Here we collect the work function and surface energy of 9 films that contain gold. Every value was calculated with PBEsol, using VASP 6.6.1.

| crystal | crystal structure | film | work function (eV) | surface energy (J/m²) |
|---|---|---|---|---|
| Nb2Au3(110) | I4/mmm | 6.1 Å | 4.545 | 1.88 |
| AgAu(11-20) | R-3m | 8.6 Å | 4.686 | 1.22 |
| Al4CuAu(110) | Cmme | 11.0 Å | 4.476 | 1.04 |
| CuAuSn2(11-20) | P-6m2 | 6.3 Å | 4.331 | 0.90 |
| Cu3AuSn4(010) | C2/m | 4.2 Å | 4.491 | 0.87 |
| CuAuSb(010) | Pmm2 | 6.3 Å | 4.658 | 0.80 |
| In3Au2Sn(11-20) | R3m | 4.6 Å | 4.294 | 0.68 |
| CdAuSn8(010) | C222 | 17.7 Å | 4.046 | 0.49 |
| K2Au3(100) | Immm | 9.7 Å | 2.990 | 0.44 |

The surface energy and the work function mostly go up together in this table: a higher surface energy usually comes with a larger work function. Al4CuAu(110) goes against this: its surface energy is higher than that of CuAuSb(010) (1.04 J/m² against 0.80 J/m²), yet its work function is smaller (4.476 eV against 4.658 eV). No crystal here goes above the surface energy of Nb2Au3(110), which is 1.88 J/m², or below that of K2Au3(100), which is 0.44 J/m².